Calculations with PBE in VASP give the densities of the 18 crystals that contain antimony shown in the table. The mean atomic mass column is derived from the formula of each crystal, not calculated.

```
crystal	density (g/cm³)	mean atomic mass (u)
HfPb2Sb3 (P6/mmm)	8.6	159.7
TaSb (zinc blende)	12.2	151.4
Lu2AlSb2 (Immm)	8.3	124.1
InSb (zinc blende)	5.4	118.3
Sb3Se (Cmmm)	7.1	111.1
In5Sb2As3 (P2)	6.4	104.2
Sb5O (F-43m)	6.5	104.1
Sc2InSb3 (C2/m)	5.6	95.0
SbBr2 (R-3m)	4.2	93.9
Sb5C2 (P2/m)	6.2	90.4
SbSeBr3 (Cmmm)	3.5	88.1
Ga3SbAs2 (P3m1)	5.1	80.1
Ga4SbAs3 (P3m1)	5.1	78.2
Si3Sb2Te (P6/mmm)	5.6	75.9
Al3BSb4 (P-43m)	4.4	72.3
BeSb (WC type)	5.5	65.4
SbP3 (P-6m2)	3.3	53.7
Ge2SbO3 (R-3m)	4.8	52.5
```

Crystals with a higher mean atomic mass tend to have a higher density as well. Compare SbBr2 and BeSb: the mean atomic mass is 93.9 u for SbBr2 and 65.4 u for BeSb, so SbBr2 has the higher mean atomic mass. Its density, however, is lower: 4.2 g/cm³ against 5.5 g/cm³.

Why is SbBr2 less dense than BeSb despite its heavier atoms? Its atoms take up more room (37.31 Å³ against 19.84 Å³), and density is mean atomic mass over volume per atom. Another counterexample follows from the values for InSb and Sb5C2. The mean atomic mass is 118.3 u for InSb and 90.4 u for Sb5C2, and the density is 5.4 g/cm³ for InSb and 6.2 g/cm³ for Sb5C2, so InSb has the higher mean atomic mass but its density is lower. Density equals the mean atomic mass divided by the volume per atom. For InSb the volume per atom is 36.55 Å³, for Sb5C2 it is 24.07 Å³. The larger volume of InSb more than offsets its heavier atoms, which makes InSb the less dense crystal. At one end of the density range stands TaSb with 12.2 g/cm³. At the other end stands SbP3 with 3.3 g/cm³.